Table of crystals that contain aluminium: volume per atom and Drude plasma energy

Below, the volume per atom and Drude plasma energy of 13 crystals that contain aluminium are shown. These values were obtained from r2SCAN calculations in the unnamed plane-wave code. No calculation gives the mean atomic mass. It is read from the formula.

```
crystal           mean atomic mass (u)  volume per atom (Å³)  Drude plasma energy (eV)
BaAlSi (P-6m2)                      64                 27.90                      3.38
LaZnAl (P-6m2)                      77                 23.99                      3.70
YAl2Si2 (P-3m1)                     40                 20.02                      4.73
AlAg (P3m1)                         67                 16.56                      6.62
AlAg (Pmmn)                         67                 16.32                      6.60
Al4Ag (I4/mmm)                      43                 16.16                      9.12
Ti2AlPt (P3m1)                      79                 16.03                      3.63
TaAl2W (P4/mmm)                    105                 15.88                      6.44
NbAlRhMo (P4mm)                     80                 15.42                      4.20
Al2PtMo (P4/mmm)                    86                 14.59                      4.38
Al2PtRu (P4/mmm)                    88                 13.60                      4.97
Ti2AlN (R3m)                        34                 13.07                      3.87
Al3NiCuRu (P4mm)                    51                 12.70                      5.33
```

The Drude plasma energy and the volume per atom are not related in any clear way here. LaZnAl and Ti2AlPt have nearly the same Drude plasma energy: 3.70 eV and 3.63 eV. Their volume per atom differs clearly, 23.99 Å³ against 16.03 Å³.